The following table reports calculated Poisson's ratio, longitudinal speed of sound, density and transverse speed of sound for 14 crystals that contain platinum. The calculations were made with MACE-MPA-0, and MACE 0.3.16 was used throughout.

```
crystal           structure  Poisson's ratio  longitudinal speed of sound (km/s)  density (g/cm³)  transverse speed of sound (km/s)
FeNi3Pt4              P-4m2            0.344                                 4.7            15.39                              2.30
Ti2Co3PtIr2            C2/m            0.281                                 5.5            13.10                              3.05
MnPdPtRu               Pmmm            0.292                                 5.0            12.94                              2.72
NiPtGe                 Amm2            0.417                                 4.0            12.80                              1.52
PdPt3Si2Ge2              Pm            0.348                                 4.4            11.69                              2.11
MnPtBi             P4_2/mmc            0.369                                 3.2            11.49                              1.47
CoPtIr2Si4               Pm            0.305                                 5.4            11.09                              2.84
LaPtBi         half-Heusler            0.325                                 3.4            10.76                              1.71
Co2Pt2Si3Ge              Pm            0.304                                 5.3             9.97                              2.83
Nb12AlAgPt2            P2/m            0.304                                 5.3             9.63                              2.83
Zr4NiPt3Ge4             R3m            0.343                                 5.1             9.37                              2.47
NiPd6PtSi4Ge4            Cm            0.327                                 4.7             8.79                              2.41
Li2PtO2                Immm            0.308                                 4.7             7.32                              2.46
PtSn3Te8              P-3m1            0.410                                 2.7             7.30                              1.03
```

The density and the longitudinal speed of sound do not appear to be related in any systematic way here. Of the crystals in the table, FeNi3Pt4 has the highest density, at 15.39 g/cm³, and PtSn3Te8 the lowest, at 7.30 g/cm³.